### Calculated defect formation energy and outward shift of the neighbours for point defects in crystals that contain cadmium

We calculated the defect formation energy and outward shift of the neighbours of 18 point defects in crystals that contain cadmium. The method was SevenNet-l3i5. The program was SevenNet 0.13.0. The results are collected in the table below.

| crystal | crystal structure | defect | defect formation energy (eV) | mean outward shift of neighbours (Å) |
|---|---|---|---|---|
| CdZnS2 | P3m1 | S vacancy (next to 3 Cd and 1 Zn), cell of 35 atoms | 2.12 | -0.29 |
| CdPbTe2 | – | Pb vacancy, sheet, cell of 35 atoms | -0.06 | -0.27 |
| Mg3Cd3Te2S4 | Pm | S vacancy (next to 3 Cd and 1 Mg), cell of 23 atoms | 2.55 | -0.16 |
| CdS | zinc blende | Cd vacancy, cell of 31 atoms | 1.88 | -0.12 |
| Cd6SeS5 | Cm | Cd vacancy (site 3 of 6), cell of 35 atoms | 2.88 | -0.10 |
| ZnCdSn2O6 | R3 | Zn-on-Cd antisite, cell of 40 atoms | -0.30 | -0.09 |
| In2CdSe4 | P-42m | In-on-Cd antisite, cell of 28 atoms | 0.01 | -0.04 |
| ZnCd2HgTe4 | I-4 | Hg-on-Cd antisite (site 1 of 2), cell of 40 atoms | 0.60 | 0.01 |
| MgCd3Se4 | R-3m | Cd vacancy (site 1 of 2), cell of 31 atoms | 1.91 | 0.04 |
| Cs2CdHgF6 | Fm-3m | F vacancy, cell of 29 atoms | 2.94 | 0.04 |
| Cd2TeSe | C222 | Te-on-Se antisite (site 2 of 2), cell of 24 atoms | 0.34 | 0.12 |
| Mg3CdF8 | Cmmm | Mg vacancy (site 2 of 2), cell of 23 atoms | 12.17 | 0.15 |
| Mg2Zn3CdO6 | Cm | Cd-on-Mg antisite (site 1 of 2), cell of 24 atoms | 3.49 | 0.17 |
| ZnIn4CdO8 | F-43m | In vacancy, cell of 27 atoms | 8.03 | 0.20 |
| TiCd2SnO6 | R3 | Ti vacancy, cell of 39 atoms | 13.90 | 0.27 |
| Mg3Zn2CdO6 | P3m1 | Mg vacancy (site 2 of 3), cell of 35 atoms | 8.03 | 0.30 |
| CdO | wurtzite | Cd vacancy, −1% biaxial strain in the (0001) plane, cell of 35 atoms | 3.94 | 0.34 |
| ZnCdO2 | Pmm2 | Zn vacancy, +1% biaxial strain in the (100) plane, cell of 31 atoms | 4.81 | 0.46 |

Let us start with the defect formation energy. The Ti vacancy in TiCd2SnO6 has the highest defect formation energy in the table, at 13.90 eV. The Zn-on-Cd antisite in ZnCdSn2O6 has the lowest, at -0.30 eV. The defect formation energy and the outward shift of the neighbours tend to move together. Where the defect formation energy is higher, the outward shift of the neighbours is usually larger too. A few crystals may not follow this. Here is one exception. The defect formation energy of the Cd vacancy in Cd6SeS5 is 2.88 eV, and that of the Te-on-Se antisite in Cd2TeSe is 0.34 eV. So the Cd vacancy in Cd6SeS5 has the higher defect formation energy. But the outward shift of the neighbours of the Cd vacancy in Cd6SeS5 is smaller: -0.10 Å, compared with 0.12 Å for the Te-on-Se antisite in Cd2TeSe. Here is one more case that does not follow the tendency. It concerns the S vacancy in CdZnS2 and the Zn-on-Cd antisite in ZnCdSn2O6. The S vacancy in CdZnS2 has a higher defect formation energy than the Zn-on-Cd antisite in ZnCdSn2O6 (2.12 eV and -0.30 eV). But the S vacancy in CdZnS2 has a smaller outward shift of the neighbours (-0.29 Å and -0.09 Å). Let us compare averages. The 4 crystals that contain tellurium have a mean defect formation energy of 0.86 eV. The rest have a mean defect formation energy of 4.70 eV. Two points about the defects. They carry no charge. Their energies are for atoms exchanged with the pure elements.